Crystals of space group P-43m that contain lead: formation energy, effective hole mass and lattice parameter a

Each row is one of 6 crystals of space group P-43m that contain lead. The columns give the formation energy, effective hole mass and lattice parameter a. These are calculated values, obtained with PBEsol in VASP 6.6.1.

```
crystal	formation energy (eV/atom)	hole mass (mₑ)	a (Å)
Hg3PbSe4	-0.19	1.435	6.31
Ti4Pt4Sn3Pb	-0.77	0.703	6.18
Mg3PbSe4	-0.94	0.702	6.15
Ti4Pt4SnPb3	-0.60	0.652	6.23
Hf4Ni4Si3Pb	-0.70	0.557	5.82
Hf4Ni4SiPb3	-0.46	0.545	6.02
```

As a rule of thumb, a larger effective hole mass comes with a larger lattice parameter a in this table. Some crystals do not follow it. The trend does not hold for Ti4Pt4Sn3Pb and Ti4Pt4SnPb3. Effective hole mass: 0.703 mₑ for Ti4Pt4Sn3Pb, 0.652 mₑ for Ti4Pt4SnPb3. Lattice parameter a: 6.18 Å for Ti4Pt4Sn3Pb, 6.23 Å for Ti4Pt4SnPb3. So Ti4Pt4Sn3Pb has the larger effective hole mass, but its lattice parameter a is smaller. Hg3PbSe4 has the largest lattice parameter a in the table, 6.31 Å. Hf4Ni4Si3Pb has the smallest lattice parameter a, 5.82 Å. Not all of these crystals may be possible to make. Calculations of this kind do not show this. Some exist only on paper.